Crystals of space group C2/c that contain oxygen and their computed volume per atom, formation energy, density and band gap

Below are volume per atom, formation energy, density and band gap of 16 crystals of space group C2/c that contain oxygen. They come from PBEsol calculations run in Quantum ESPRESSO.

```json
[
  {"crystal": "MgSiO3", "volume per atom (Å³)": 10.85, "formation energy (eV/atom)": -2.8971, "density (g/cm³)": 3.1, "band gap (eV)": 4.599},
  {"crystal": "ScTaO4", "volume per atom (Å³)": 10.87, "formation energy (eV/atom)": -3.2450, "density (g/cm³)": 7.4, "band gap (eV)": 3.724},
  {"crystal": "CaCoSi2O6", "volume per atom (Å³)": 10.88, "formation energy (eV/atom)": -2.5250, "density (g/cm³)": 3.8, "band gap (eV)": 0.000},
  {"crystal": "Zr3HfO8", "volume per atom (Å³)": 11.04, "formation energy (eV/atom)": -3.5488, "density (g/cm³)": 7.3, "band gap (eV)": 4.117},
  {"crystal": "ZnGeO3", "volume per atom (Å³)": 11.16, "formation energy (eV/atom)": -1.6146, "density (g/cm³)": 5.5, "band gap (eV)": 1.833},
  {"crystal": "LiNbO3", "volume per atom (Å³)": 11.93, "formation energy (eV/atom)": -2.6100, "density (g/cm³)": 4.1, "band gap (eV)": 3.646},
  {"crystal": "YNbO4", "volume per atom (Å³)": 12.08, "formation energy (eV/atom)": -3.2761, "density (g/cm³)": 5.6, "band gap (eV)": 3.566},
  {"crystal": "Sc2Ge2O7", "volume per atom (Å³)": 12.37, "formation energy (eV/atom)": -2.6237, "density (g/cm³)": 4.2, "band gap (eV)": 4.350},
  {"crystal": "NaLiV2O6", "volume per atom (Å³)": 13.50, "formation energy (eV/atom)": -2.3788, "density (g/cm³)": 2.8, "band gap (eV)": 3.127},
  {"crystal": "LaNbO4", "volume per atom (Å³)": 13.59, "formation energy (eV/atom)": -3.2326, "density (g/cm³)": 6.0, "band gap (eV)": 3.620},
  {"crystal": "Y2Ge2O7", "volume per atom (Å³)": 13.88, "formation energy (eV/atom)": -2.6883, "density (g/cm³)": 4.7, "band gap (eV)": 3.983},
  {"crystal": "NaVO3", "volume per atom (Å³)": 14.00, "formation energy (eV/atom)": -2.3465, "density (g/cm³)": 2.9, "band gap (eV)": 3.269},
  {"crystal": "VAg3O4", "volume per atom (Å³)": 14.01, "formation energy (eV/atom)": -1.1148, "density (g/cm³)": 6.5, "band gap (eV)": 0.790},
  {"crystal": "SiO2", "volume per atom (Å³)": 15.11, "formation energy (eV/atom)": -2.8722, "density (g/cm³)": 2.2, "band gap (eV)": 5.683},
  {"crystal": "BaCaPdO3", "volume per atom (Å³)": 15.27, "formation energy (eV/atom)": -2.0305, "density (g/cm³)": 6.0, "band gap (eV)": 0.000},
  {"crystal": "KSbO2", "volume per atom (Å³)": 18.37, "formation energy (eV/atom)": -1.5302, "density (g/cm³)": 4.4, "band gap (eV)": 1.836}
]
```

On the whole, the band gap drops as the formation energy rises. One exception involves Sc2Ge2O7 and YNbO4. Of the two, Sc2Ge2O7 has the higher formation energy, -2.6237 eV/atom to -3.2761 eV/atom. Its band gap, at 4.350 eV, is larger than the 3.566 eV of YNbO4. Band gaps calculated with PBEsol are usually smaller than measured ones.